Below are the minimum direct gaps of 8 crystals of three elements. They were calculated with PBE+D3. The program was VASP. The structures used here were not relaxed with the same method. Their relaxation had been done with PBE. Unlike the other columns, the mean atomic mass does not come from the calculations. It is read off the formula.

```
crystal,structure,mean atomic mass (u),minimum direct gap (eV)
Na4AgCl5,Immm,37.7,3.04
Zn2CdO3,Cmc2_1,48.5,0.27
Hg2SnF6,P-31m,70.4,1.11
Na5AgF6,P2/m,28.1,2.57
Al3GaO6,R3,24.7,4.63
Cs2SnI6,Fm-3m,127.3,0.26
CdSeO4,Cmcm,42.6,2.01
SrGeO3,R32,41.6,1.55
```

Crystals with a higher mean atomic mass mostly have a smaller minimum direct gap. Na4AgCl5 and Na5AgF6 form an exception. Na4AgCl5 has the higher mean atomic mass of the two, with 37.7 u against 28.1 u. Its minimum direct gap, however, is larger, with 3.04 eV against 2.57 eV.